## Density and mean nearest-neighbour distance of crystals that contain silicon

For 10 crystals that contain silicon, this entry gives density and mean nearest-neighbour distance as obtained from r2SCAN calculations in VASP 6.6.1. Mean atomic masses in the table come directly from the formulas, not from the calculations.

\begin{tabular}{lrrr}
\hline
crystal & density (g/cm³) & mean nearest-neighbour distance (Å) & mean atomic mass (u) \\
\hline
Si3GeC2 (I-4m2) & 3.79 & 1.9992 & 30.15 \\
SrHfSi3O9 (P-6c2) & 4.32 & 1.7244 & 35.31 \\
SiGe2 (Pmn2\_1) & 4.39 & 2.4101 & 57.78 \\
NbAlSiGeO8 (I-4m2) & 4.76 & 1.7290 & 29.05 \\
NiPdRuSi6 (Imm2) & 5.53 & 2.3621 & 48.30 \\
CoNi3Si2 (Pmc2\_1) & 7.62 & 2.2853 & 48.53 \\
TaSiC2 (P-4m2) & 7.83 & 1.9691 & 58.26 \\
HfTa3Si8 (Amm2) & 8.61 & 2.5177 & 78.83 \\
TaWSiC (R3m) & 12.41 & 2.2719 & 101.22 \\
Au3Si (Fm-3m) & 14.88 & 2.8204 & 154.75 \\
\hline
\end{tabular}

A higher mean atomic mass goes, on the whole, with a larger mean nearest-neighbour distance. Compared with NiPdRuSi6, TaSiC2 has a higher mean atomic mass, 58.26 u against 48.30 u. Even so, its mean nearest-neighbour distance of 1.9691 Å is smaller than that of NiPdRuSi6, 2.3621 Å. Of the crystals listed, Au3Si has the largest mean nearest-neighbour distance, 2.8204 Å, and SrHfSi3O9 the smallest, 1.7244 Å.